Using SIESTA at the AM05 level, we obtained the Fermi velocity and formation energy of 11 crystals that contain vanadium, as listed below.

| crystal | structure | mean Fermi velocity (×10⁵ m/s) | formation energy (eV/atom) |
|---|---|---|---|
| V2Ni | antifluorite | 2.46 | 0.561 |
| VW3 | Cmmm | 6.13 | −0.056 |
| VZn3 | Cu3Au type | 3.86 | −0.083 |
| VMoH | Cm | 5.51 | −0.157 |
| VH | rock salt | 3.12 | −0.266 |
| VAl3 | I4/mmm | 2.21 | −0.296 |
| VSi | Cmmm | 4.35 | −0.442 |
| VC | rock salt | 4.89 | −0.542 |
| TaVN | P3m1 | 4.80 | −1.072 |
| VN | rock salt | 4.49 | −1.302 |
| LiVO2 | R-3m | 2.89 | −2.303 |

Of all entries, VW3 has the highest Fermi velocity (6.13 ×10⁵ m/s) and VAl3 the lowest (2.21 ×10⁵ m/s). No clear relation between formation energy and Fermi velocity is apparent in this table.